# Crystals that contain lithium and their calculated band gap, mean nearest-neighbour distance and effective electron mass

We calculated the band gap, mean nearest-neighbour distance and effective electron mass of 6 crystals that contain lithium with PBEsol+D3(BJ), using GPAW, and the results are collected in the following table. The values of the mean atomic mass derive from the formula of each crystal, not from the calculations. As is common for PBEsol+D3(BJ), the calculated band gaps are expected to fall below the measured values.

| crystal | structure | band gap (eV) | mean nearest-neighbour distance (Å) | mean atomic mass (u) | electron mass (mₑ) |
|---|---|---|---|---|---|
| Li2CdGeO4 | C2/m | 2.04 | 1.98 | 33 | 0.363 |
| LiZnSb | half-Heusler | 0.73 | 2.68 | 65 | 0.294 |
| LiAlO2 | R-3m | 6.47 | 1.96 | 16 | 0.523 |
| Na3Li5O4 | P-43m | 3.56 | 2.11 | 14 | 0.503 |
| LiF | rock salt | 9.09 | 2.00 | 13 | 0.890 |
| Na5Li3O4 | P-43m | 2.88 | 2.22 | 17 | 0.415 |

Ordered by effective electron mass, the crystals appear in exactly the same sequence as when ordered by band gap.